**Crystals of two elements: band gaps**

The band gaps given here for 7 crystals of two elements are computed values. They come from SCAN calculations carried out with VASP. The geometries used here come from an earlier relaxation with rVV10. The mean atomic mass is derived from the formula of each crystal. It is not an output of the calculations.

| crystal | mean atomic mass (u) | band gap (eV) |
|---|---|---|
| BP (P6_3/mmc) | 20.9 | 0.3 |
| BN (P-6m2) | 12.4 | 4.8 |
| PdTe2 (Pa-3) | 120.5 | 0.0 |
| AlN (P-6m2) | 20.5 | 2.4 |
| PdSe2 (Pa-3) | 88.1 | 0.0 |
| MoSe2 (R3m) | 84.6 | 1.0 |
| SnO (Cmce) | 67.4 | 1.6 |

Band gap and mean atomic mass tend to move in opposite directions. Where the band gap is larger, the mean atomic mass is usually lower. MoSe2 and BP run against this trend. MoSe2 has the larger band gap (1.0 eV against 0.3 eV). Yet its mean atomic mass is higher, at 84.6 u against 20.9 u.